## Calculated electron affinity, ionisation energy and band gap of films that contain oxygen

For 10 films that contain oxygen, the electron affinity, ionisation energy and band gap were calculated with HSE03, using VASP, and the results are collected in the following table. All structures used here had been relaxed beforehand, with PBE.

```
crystal        crystal structure                    film  electron affinity (eV)  ionisation energy (eV)  band gap (eV)
Cu2O(111)                  Pn-3m                   7.5 Å                     4.0                     5.7            1.6
ZnCdO2(11-20)               P3m1                   6.9 Å                     4.7                     6.7            2.0
HfTiO4(100)                I-4m2                   5.9 Å                     3.8                     7.5            3.8
ZrHfO4(010)                 Pmmn                   5.4 Å                     1.9                     5.7            3.8
TeO2(010)             P2_12_12_1                   7.7 Å                     2.7                     6.6            4.0
LaAuO2(11-20)               R-3m                   3.9 Å                     1.7                     5.7            4.0
ZrO2(100)                      –  9 Å, Zr at the surface                     1.8                     5.9            4.1
TiO2(010)                   Pnma                   3.8 Å                     3.9                     8.7            4.8
SiO2(0001)                P3_121                   9.2 Å                     4.5                     9.4            4.9
SiGeO4(001)                 P2/c                   4.7 Å                     3.9                     9.0            5.2
```

A tendency can be seen in the table: where the band gap is larger, the ionisation energy is usually higher too. An exception to this is found in LaAuO2(11-20) and ZnCdO2(11-20). The band gap of LaAuO2(11-20) is larger (4.0 eV against 2.0 eV), yet its ionisation energy is lower, at 5.7 eV compared with 6.7 eV. Likewise, the tendency is not followed by ZrO2(100) and HfTiO4(100). For ZrO2(100), a band gap of 4.1 eV is found, against 3.8 eV for HfTiO4(100), while the ionisation energy of ZrO2(100) (5.9 eV) is lower than that of HfTiO4(100) (7.5 eV).